Using VASP 6.6.1 with HSE06, we computed degree of spin polarisation near the Fermi level, maximum atomic spin moment and density of states near the Fermi level for 7 crystals of space group P4/mmm. The values follow. Prior to these runs, each structure was relaxed with PBEsol. The mean atomic mass is taken from the formula rather than computed.

| crystal | degree of spin polarisation (%) | max. spin moment of an atom (μB) | mean atomic mass (u) | DOS within 0.2 eV of the Fermi level (states/eV per atom) |
|---|---|---|---|---|
| DyGa5Co | 4.4 | 4.98 | 81 | 0.204 |
| Fe2Ni2Pt5Si | 24.7 | 3.40 | 123 | 0.288 |
| FeCu | 30.8 | 3.07 | 60 | 0.288 |
| MnCd2 | 33.8 | 4.09 | 93 | 0.370 |
| Co2NiIr | 41.1 | 2.18 | 92 | 0.360 |
| Co2NiPt | 43.3 | 2.17 | 93 | 0.249 |
| FePt | 43.3 | 3.37 | 125 | 0.355 |

A higher degree of spin polarisation near the Fermi level mostly goes with a smaller maximum atomic spin moment. One case against the tendency is FePt versus Co2NiIr: degree of spin polarisation near the Fermi level 43.3 % against 41.1 %, but maximum atomic spin moment 3.37 μB against 2.18 μB, so the maximum atomic spin moment of FePt is larger.